# Point defects in crystals that contain titanium: calculated density of states near the Fermi level and distance to the site's neighbours

The following values of density of states near the Fermi level and distance to the site's neighbours were obtained from r2SCAN calculations in VASP 6.6.1 for 12 point defects in crystals that contain titanium.

| crystal | crystal structure | defect | DOS within 0.4 eV of the Fermi level (states/eV per atom) | mean distance to neighbours (Å) |
|---|---|---|---|---|
| BaTiGe | P4/nmm | 25% In, −1.6% biaxial strain in the (001) plane | 1.11 | 2.7553 |
| Ti3Al8Mo | Imm2 | 12.5% Ga | 0.51 | 2.8060 |
| TiAlCu2 | Heusler | Ta-doped, cell of 32 atoms | 0.42 | 2.6230 |
| Hf2Ti3N5 | Immm | 10% Se | 0.38 | 2.4834 |
| Ti3NbAl2C2 | P3m1 | Zr-doped, cell of 32 atoms | 0.37 | 2.2768 |
| Ti2NbAl9 | C2/m | Ga-doped, cell of 24 atoms | 0.33 | 2.8173 |
| TiRu | CsCl type | W-doped, cell of 32 atoms | 0.32 | 2.6521 |
| ZrHf2TiN4 | P2/m | 12.5% O | 0.31 | 2.3518 |
| TiSi2 | Fddd | 12.5% V | 0.31 | 2.6271 |
| TiTaSi2Ge2 | C2 | 8.33% In | 0.29 | 2.8187 |
| HfTi3C2N2 | Pmmm | 25% O | 0.27 | 2.2895 |
| TiSnSe2S2 | – | 16.7% Bi, sheet | 0.20 | 2.7958 |

No clear connection between the distance to the site's neighbours and the density of states near the Fermi level can be seen among these crystals. The density of states near the Fermi level is highest for BaTiGe with 25% In, at 1.11 states/eV per atom, and lowest for TiSnSe2S2 with 16.7% Bi, at 0.20 states/eV per atom.